# Crystals that contain titanium: shear modulus, volume per atom and band gap from calculation

For each of 7 crystals that contain titanium, the following table gives the shear modulus, volume per atom and band gap as calculated with PBE0 in the unnamed code.

```
crystal         structure  shear modulus (GPa)  volume per atom (Å³)  band gap (eV)
Zr3TiNi4Ge4         P-43m                   93                16.144           1.45
ZrTiNi2Ge2          P-4m2                   93                15.664           1.46
ZrTi3Ni4Ge4         P-43m                   95                15.165           1.49
TiNiGe       half-Heusler                   96                14.644           1.53
TiO2               rutile                  127                10.291           4.20
HfTiO4             I4_1md                  109                11.428           4.80
Hf3TiO8              Immm                  111                11.999           5.08
```

There is a general tendency for the shear modulus to be lower where the volume per atom is larger. One deviation concerns Hf3TiO8 and HfTiO4, where the volume per atom is larger for Hf3TiO8 (11.999 Å³, compared with 11.428 Å³ for HfTiO4) but the shear modulus of Hf3TiO8 (111 GPa) is higher than that of HfTiO4 (109 GPa). Splitting the table into the 4 crystals that contain germanium and the rest gives mean values of shear modulus of 94 GPa and 116 GPa, respectively.